Crystals that contain tantalum and their calculated elastic constant C13, Poisson's ratio and elastic constant C44

For this part of the work we calculated the elastic constant C13, Poisson's ratio and elastic constant C44 of 16 crystals that contain tantalum, using PBEsol as implemented in Quantum ESPRESSO 7.5, and the results are collected in the table below.

```
crystal             C13 (GPa)  Poisson's ratio  C44 (GPa)
TaSi2 (I4/mmm)         107.86           0.1922        196
TiTaC2 (P4/mmm)        115.39           0.2013        199
TaV2N3 (P-6m2)         148.12           0.2037        262
TaVN2 (P-6m2)          147.71           0.2067        253
HfTaNbC3 (I4mm)        116.21           0.2135        183
Hf2TaC2N (P-3m1)       179.86           0.2166        231
ZrTaCN (P4/mmm)        113.02           0.2350        154
TaSiAs (P4/nmm)         96.37           0.2378         99
Ba2ScTaO6 (P4/mmm)      82.67           0.2389         91
TaP (I4_1md)           144.16           0.2524        119
Zr2TiTaN4 (P4/mmm)     131.48           0.2590        133
Ta2MoN3 (P-6m2)        215.54           0.2619        169
Sr2ScTaO6 (P4/mmm)      75.37           0.2626         67
TaNbC (P3m1)           139.52           0.2877        104
BaTaSbO6 (P312)         51.10           0.3163         33
TaAu (P4/mmm)          186.79           0.3338        131
```

Among these crystals, TaAu has the highest Poisson's ratio, at 0.3338, while TaSi2 has the lowest, at 0.1922. The table suggests that a higher Poisson's ratio goes, more often than not, with a lower elastic constant C44. Against this trend, Ta2MoN3 combines a higher Poisson's ratio than TaSiAs (0.2619 versus 0.2378) with an elastic constant C44 that is higher (169 GPa versus 99 GPa). Calculations of this kind do not show whether all of these crystals can actually be made, and some of them exist only on paper.